Calculated values of the volume per atom, effective hole mass and density are reported for 15 crystals of space group P2_1 that contain oxygen. VASP 6.6.1 was used throughout, with PBEsol as the method. Unlike the other columns, the mean atomic mass is determined by the composition alone and was not calculated.

| crystal | volume per atom (Å³) | hole mass (mₑ) | mean atomic mass (u) | density (g/cm³) |
|---|---|---|---|---|
| CaLiSiHO4 | 10.67 | 1.6 | 17.5 | 2.7 |
| SiCO4 | 9.89 | 2.6 | 17.3 | 2.9 |
| SiGeP2O | 18.51 | 0.6 | 35.7 | 3.2 |
| CaLiGeHO4 | 11.32 | 1.8 | 23.1 | 3.4 |
| Na2IBrO6 | 15.29 | 2.5 | 34.9 | 3.8 |
| GeCO4 | 10.24 | 4.1 | 24.8 | 4.0 |
| SiAsPO7 | 10.13 | 2.4 | 24.6 | 4.0 |
| K2ZnCdO3 | 16.39 | 0.7 | 43.4 | 4.4 |
| NbInS2O2 | 15.74 | 1.5 | 50.6 | 5.3 |
| La2YAlO6 | 14.65 | 1.8 | 49.0 | 5.6 |
| WMoO6 | 13.97 | 1.7 | 47.0 | 5.6 |
| ZrNbNO3 | 11.16 | 1.8 | 41.0 | 6.1 |
| SiGeSn2O8 | 10.34 | 1.5 | 38.8 | 6.2 |
| Cd3Te3O10 | 14.61 | 2.6 | 55.0 | 6.3 |
| ZrHf3O8 | 11.39 | 3.7 | 62.9 | 9.2 |

The lowest density is obtained for CaLiSiHO4, with 2.7 g/cm³, and the highest for ZrHf3O8, with 9.2 g/cm³. Crystals with a higher mean atomic mass tend to have a higher density as well. A deviation is observed for NbInS2O2 compared with SiGeSn2O8. Its mean atomic mass is higher (50.6 u against 38.8 u), but its density (5.3 g/cm³) is lower than that of SiGeSn2O8 (6.2 g/cm³). Although the atoms of NbInS2O2 are heavier, NbInS2O2 is less dense than SiGeSn2O8. This is explained by the larger volume per atom of NbInS2O2, 15.74 Å³ against 10.34 Å³, since the density is given by the mean atomic mass divided by the volume per atom. For the 5 crystals that contain silicon, the density averages 3.8 g/cm³, against 5.4 g/cm³ for all other entries.